**Computed mean nearest-neighbour distance and Poisson's ratio of crystals that contain lead**

The table below lists the mean nearest-neighbour distance and Poisson's ratio of 10 crystals that contain lead, all calculated with LDA in CP2K.

```
crystal,mean nearest-neighbour distance (Å),Poisson's ratio
SnPb3Te4 (Cmmm),3.152,0.230
PbTe (rock salt),3.176,0.238
Pb2SeS (R-3m),2.935,0.256
Pb3Se2S (Immm),2.944,0.261
SnPb2TeS2 (C2/m),2.899,0.263
SnPb3S4 (Cmmm),2.874,0.264
SnPb2TeS2 (C2/c),2.879,0.265
SnPb2SeS2 (I4/mmm),2.887,0.266
PbSnS2 (P4/mmm),2.875,0.269
ZnPbSe2 (R-3m),2.739,0.330
```

Among the crystals listed, ZnPbSe2 has the highest Poisson's ratio, at 0.330, while SnPb3Te4 has the lowest, at 0.230. There is a general tendency for the mean nearest-neighbour distance to decrease as the Poisson's ratio increases, with some departures from it. One departure concerns SnPb2SeS2 and SnPb3S4. The Poisson's ratio is 0.266 for SnPb2SeS2 and 0.264 for SnPb3S4, while the mean nearest-neighbour distance is 2.887 Å and 2.874 Å respectively, so the mean nearest-neighbour distance of SnPb2SeS2 is larger despite the higher Poisson's ratio. For the 4 entries that contain tellurium, the Poisson's ratio averages 0.249. The corresponding mean for the other entries is 0.274.